SevenNet 0.13.0 calculations with SevenNet-0 provided the volume per atom and density of the 11 crystals that contain sulfur in the table. Unlike the other columns, the mean atomic mass is obtained directly from the formula and not from the calculations.

| crystal | structure | mean atomic mass (u) | volume per atom (Å³) | density (g/cm³) |
|---|---|---|---|---|
| Pb2SeS | P4/mmm | 131.36 | 28.6 | 7.64 |
| Cd8Te4SeS3 | P3m1 | 99.05 | 31.6 | 5.21 |
| VS | NiAs type | 41.50 | 13.3 | 5.18 |
| VS | Pnma | 41.50 | 13.5 | 5.12 |
| Ge2Sb2Te2Se2S | Cm | 92.66 | 30.1 | 5.11 |
| ZnS | P3m1 | 48.72 | 20.2 | 4.00 |
| Ga2CdS4 | I-4 | 54.30 | 23.6 | 3.81 |
| LiCuS | P6_3/mmc | 34.18 | 15.0 | 3.78 |
| MgZnGaAgS4 | I-4 | 49.44 | 21.9 | 3.75 |
| Ca2SO | P4/mmm | 32.05 | 19.2 | 2.77 |
| Mg2SeS | P3m1 | 39.91 | 25.0 | 2.65 |

Where the mean atomic mass is higher, the volume per atom is mostly larger too. Contrary to this tendency, the volume per atom of VS (NiAs type) (13.3 Å³) is smaller than that of Ca2SO (19.2 Å³), even though the mean atomic mass of VS (NiAs type) (41.50 u) is higher than that of Ca2SO (32.05 u). The 4 crystals that contain selenium have a mean volume per atom of 28.8 Å³, the others a mean of 18.1 Å³. Cd8Te4SeS3 has the largest volume per atom in the table, 31.6 Å³. The smallest value, 13.3 Å³, belongs to VS (NiAs type).